**Crystals of space group Pm-3m compared by formation energy, mean nearest-neighbour distance and density**

For this comparison I took 17 crystals of space group Pm-3m and calculated their formation energy, mean nearest-neighbour distance and density with MACE-MPA-0, using MACE. I include the mean atomic mass for reference. It depends only on the formula.

```
crystal,mean atomic mass (u),formation energy (eV/atom),mean nearest-neighbour distance (Å),density (g/cm³)
Sn3PbTe4,134.22,-0.3382,3.2220,6.66
Hf4C3N,95.50,-1.2859,2.3039,12.97
Ag3IO,93.30,-0.1708,2.5057,7.81
Ta3NbC4,85.47,-0.6141,2.2402,12.62
Cu3HgC,80.65,0.4357,2.1662,10.45
Sr3SnO,79.51,-1.5655,2.7941,4.80
Zr3HfN4,63.52,-1.7590,2.2951,8.73
Li4I3Br,61.05,-1.3910,2.9683,3.88
ZrNb3N4,53.25,-1.1281,2.2481,7.78
Fe4P,50.87,0.3955,2.2127,6.19
CaNi3C,45.63,-0.0527,2.1409,6.13
V4C,43.16,-0.1302,2.1521,5.71
Ca3GaO,41.19,-1.4420,2.6034,3.08
Ti3InN4,39.31,-1.0552,2.1928,6.19
Sc3AlC,34.77,-0.6175,2.4343,3.18
Ca3MgO4,26.07,-2.9355,2.3623,3.28
Li3ClO,14.45,-1.8979,2.1204,2.00
```

Hf4C3N has the highest density here (12.97 g/cm³), while Li3ClO sits at the other end with 2.00 g/cm³. I see a general tendency for the density to be higher when the mean atomic mass is higher. It is a tendency, not a law. The tendency does not hold for Li4I3Br compared with Ti3InN4. Although the mean atomic mass of Li4I3Br is higher (61.05 u against 39.31 u), its density, 3.88 g/cm³, is lower than the 6.19 g/cm³ of Ti3InN4. The atoms of Li4I3Br are heavier on average, yet it is less dense than Ti3InN4. The reason is that they take up more room: 26.15 Å³ per atom against 10.54 Å³. Density is the mean atomic mass divided by the volume per atom, so the extra volume more than cancels the extra mass. A second exception involves Sn3PbTe4 and Cu3HgC: Sn3PbTe4 has the higher mean atomic mass (134.22 u against 80.65 u), yet its density of 6.66 g/cm³ is lower than the 10.45 g/cm³ of Cu3HgC. Why is Sn3PbTe4 less dense than Cu3HgC when its atoms weigh more? They are spread out more, at 33.45 Å³ per atom compared with 12.81 Å³. Density is simply the mean atomic mass divided by the volume per atom, and here the volume wins. If I separate the 5 crystals that contain oxygen from the others, their mean density comes to 4.19 g/cm³, compared with 7.54 g/cm³. Cu3HgC and Sr3SnO have almost the same mean atomic mass, 80.65 u and 79.51 u, but clearly different densities: 10.45 g/cm³ and 4.80 g/cm³.